Let us work through a set of 6 crystals that contain oxygen. Their band gaps were calculated with Elk at the AM05 level and are listed below. A relaxation with PBEsol provided the crystal structures for these calculations. One column is different: the mean atomic mass is simply taken from the formula of each crystal.

| crystal | structure | mean atomic mass (u) | band gap (eV) |
|---|---|---|---|
| GeSnO4 | Cmmm | 42.56 | 1.0 |
| LaAlO3 | cubic perovskite | 42.78 | 3.5 |
| HfTiO4 | P-42_1m | 48.39 | 2.4 |
| ZrO | rock salt | 53.61 | 0.0 |
| ZrHfSO | P3m1 | 79.44 | 0.0 |
| InAuO2 | R-3m | 85.95 | 0.0 |

Now compare band gap with mean atomic mass. On the whole, the crystals with a larger band gap are the ones whose mean atomic mass is lower. An exception appears with LaAlO3 and GeSnO4. Although LaAlO3 has the larger band gap (3.5 eV against 1.0 eV), its mean atomic mass of 42.78 u is higher than the 42.56 u of GeSnO4.